## Point defects in crystals that contain tin, calculated substitution energy, distance to the site's neighbours, change in volume per atom and density of states near the Fermi level

The substitution energy, distance to the site's neighbours, change in volume per atom and density of states near the Fermi level of 10 point defects in crystals that contain tin were calculated with PBEsol, using VASP, and are given in the table.

| crystal | crystal structure | defect | substitution energy (eV) | mean distance to neighbours (Å) | change in volume (%) | DOS within 0.4 eV of the Fermi level (states/eV per atom) |
|---|---|---|---|---|---|---|
| Si4GeSn2C5 | Pm | Al-doped, cell of 24 atoms | -1.1 | 2.1197 | -2.738 | 0.08 |
| Si4Ge2SnC3 | R3m | B-doped, cell of 30 atoms | -0.9 | 1.6402 | -2.424 | 0.12 |
| Sn | P6_3/mmc | P-doped, cell of 36 atoms | 0.7 | 2.6548 | -1.267 | 0.22 |
| CdSnSb2 | R3m | Ga-doped, cell of 28 atoms | -0.3 | 2.6569 | -0.970 | 0.22 |
| Si3GeSnC3 | P3m1 | Ga-doped, cell of 32 atoms | -0.4 | 2.2949 | -0.442 | 0.15 |
| WGe2SnO8 | Cmm2 | Ga-doped, cell of 24 atoms | -1.3 | 1.9960 | 0.292 | 0.21 |
| HgPtSn | half-Heusler | Zn-doped, cell of 24 atoms | 0.6 | 2.7843 | 0.303 | 0.39 |
| PtSn2 | fluorite | Sb-doped, cell of 24 atoms | 0.5 | 2.8158 | 0.304 | 0.40 |
| LaSn3 | Cu3Au type | Sr-doped, cell of 32 atoms | 0.8 | 3.3559 | 0.392 | 0.55 |
| MgCu4Sn | F-43m | Sb-doped, cell of 24 atoms | 0.3 | 2.9417 | 0.401 | 0.16 |

Of all entries, Sr-doped LaSn3 has the highest density of states near the Fermi level, 0.55 states/eV per atom, and Al-doped Si4GeSn2C5 the lowest density of states near the Fermi level, 0.08 states/eV per atom. Crystals with a higher substitution energy mostly have a higher density of states near the Fermi level, with some exceptions. Compare B-doped Si4Ge2SnC3 and Ga-doped WGe2SnO8. B-doped Si4Ge2SnC3 has a higher substitution energy (-0.9 eV vs -1.3 eV), but its density of states near the Fermi level is lower: 0.12 states/eV per atom vs 0.21 states/eV per atom. The 3 crystals that contain carbon have a mean density of states near the Fermi level of 0.12 states/eV per atom, the rest 0.31 states/eV per atom.